**Density and volume per atom of crystals that contain scandium**

For 8 crystals that contain scandium I calculated the density and volume per atom with PBE, running the calculations in VASP. The table lists the results. Unlike the other columns, the mean atomic mass needs no calculation beyond the formula.

```
crystal             mean atomic mass (u)  density (g/cm³)  volume per atom (Å³)
Sc4AlAs (F-43m)                     47.0              3.5                  22.1
ScH5 (P6/mmm)                        8.3              2.1                   6.6
ScBe4Al2B3 (P-6m2)                  16.7              2.2                  12.8
ScGaO (P4/nmm)                      43.6              4.5                  16.2
NaSc3 (P4/mmm)                      39.5              2.5                  25.9
ScHBr2 (P4/mmm)                     51.4              3.1                  27.4
Sc5Al (P-3m1)                       42.0              3.0                  23.3
ScTa3F (Cmmm)                      121.4             10.5                  19.2
```

On the whole, a higher mean atomic mass goes with a higher density in this table. ScHBr2 has a higher mean atomic mass than ScGaO (51.4 u against 43.6 u), yet its density is lower (3.1 g/cm³ against 4.5 g/cm³). ScHBr2 is the less dense of the two even though its atoms are heavier. The reason is that they take up more room, 27.4 Å³ per atom against 16.2 Å³ for ScGaO, and density is the mean atomic mass divided by the volume per atom. Of all the crystals here, ScTa3F has the highest density (10.5 g/cm³) and ScH5 the lowest density (2.1 g/cm³). Volumes from PBE tend to be a little larger than measured, which makes the densities a little too low.